**Calculated elastic constant C44, formation energy and elastic constant C11 for crystals of space group Pm-3m**

Each of the 9 crystals of space group Pm-3m in the table was calculated with MACE-MPA-0 in MACE 0.3.16, and the columns give the elastic constant C44, formation energy and elastic constant C11 that came out.

```
crystal	C44 (GPa)	formation energy (eV/atom)	C11 (GPa)
Ba4TeSe3	15.9	-1.9644	79
Zn4Se3S	39.4	-0.4352	116
Mn3AlC	96.1	-0.2630	299
V3InN4	60.6	-0.3881	311
Fe3ReN	105.8	0.1136	353
CeB6	53.6	-0.5298	393
GaFe3C	89.2	-0.0747	402
Hf3NbC4	187.8	-0.9180	603
Ti4C3N	191.3	-1.1084	611
```

Knowing the elastic constant C44 of a crystal in this table tells you little about its formation energy. Fe3ReN has the highest formation energy in the table, at 0.1136 eV/atom, and Ba4TeSe3 has the lowest formation energy, at −1.9644 eV/atom.